# A table of films that contain indium and their band gap and electron affinity

This table collects 6 films that contain indium together with their band gap and electron affinity. The values come from calculations with revPBE+D3(BJ), run in SIESTA 5.4.2. Before these calculations, the crystal structures had been relaxed with a different method, PBE.

| crystal | crystal structure | film | band gap (eV) | electron affinity (eV) |
|---|---|---|---|---|
| InHO2(100) | Pmn2_1 | 11.7 Å | 1.495 | 4.6 |
| InN(10-10) | wurtzite | 6.2 Å | 0.816 | 4.2 |
| Ga2In3Sb4As(11-20) | R3m | 4.5 Å | 1.246 | 3.5 |
| Al2In3Sb3As2(11-20) | R3m | 8.9 Å | 1.062 | 3.6 |
| In2SbP(11-20) | P3m1 | 6.7 Å | 0.806 | 4.0 |
| InCuSeS(010) | Cc | 8.1 Å | 0.839 | 4.0 |

The band gap runs from 0.806 eV for In2SbP(11-20) up to 1.495 eV for InHO2(100). For this set of crystals, there is no clear link between the band gap and the electron affinity.